**A table of minimum direct gap and effective hole mass for crystals of space group I4mm**

We report the minimum direct gap and effective hole mass of 7 crystals of space group I4mm, calculated at the PBE level with SIESTA. Unlike the other columns, the mean atomic mass follows from the composition.

```
crystal     mean atomic mass (u)  minimum direct gap (eV)  hole mass (mₑ)
SrScGaO4                    38.0                    3.459             1.7
BaLaScO4                    55.0                    3.145             1.5
SrCaTiO4                    34.2                    2.129             1.5
Sr2CaHf2O7                  57.0                    3.849             1.4
LuMgScO4                    44.0                    3.019             1.2
LuMgAlO4                    41.5                    1.565             1.2
ScAlGaN3                    30.6                    0.836             0.3
```

Among these crystals, Sr2CaHf2O7 has the largest minimum direct gap (3.849 eV) and ScAlGaN3 the smallest (0.836 eV). As a general tendency, the minimum direct gap is larger in crystals whose mean atomic mass is higher. The trend does not hold for LuMgScO4 and SrScGaO4. Although LuMgScO4 has the higher mean atomic mass (44.0 u versus 38.0 u), its minimum direct gap of 3.019 eV is smaller than the 3.459 eV of SrScGaO4. For the 3 crystals that contain strontium, the minimum direct gap averages 3.146 eV. The other crystals average 2.141 eV.